Calculated volume per atom, formation energy and net spin moment per atom for crystals that contain lithium

Below you will find volume per atom, formation energy and net spin moment per atom of 9 crystals that contain lithium. The numbers come from PBE+U calculations run in VASP 6.6.1.

| crystal | structure | volume per atom (Å³) | formation energy (eV/atom) | net moment per atom (μB) |
|---|---|---|---|---|
| CsLi3Gd2Te5 | Cmcm | 32.39 | −1.460 | 0.00 |
| Na3LiMnO3 | Cc | 15.20 | −1.654 | 0.00 |
| LiFeCuF4 | P4_122 | 13.23 | −2.327 | 0.57 |
| LiV2OF7 | Cm | 13.12 | −2.980 | 0.18 |
| LiNiPbF6 | P-31c | 13.08 | −2.546 | 0.13 |
| Li6V2NiF18 | C2/m | 11.85 | −2.878 | 0.07 |
| Li2Ni2B2O7 | P-31c | 11.22 | −1.882 | 0.00 |
| Li4FeCu3F12 | P-1 | 10.94 | −2.480 | 0.35 |
| Li2V2MnO7 | Cmcm | 10.23 | −2.269 | 0.00 |

Sorting by formation energy mostly sorts by net spin moment per atom in reverse: crystals with a higher formation energy generally show a smaller net spin moment per atom. Compare LiFeCuF4 with Li6V2NiF18: LiFeCuF4 has the higher formation energy, −2.327 eV/atom against −2.878 eV/atom, and still its net spin moment per atom is larger, 0.57 μB against 0.07 μB. For net spin moment per atom, the mean is 0.26 μB across the 5 crystals that contain fluorine and 0.00 μB across the others.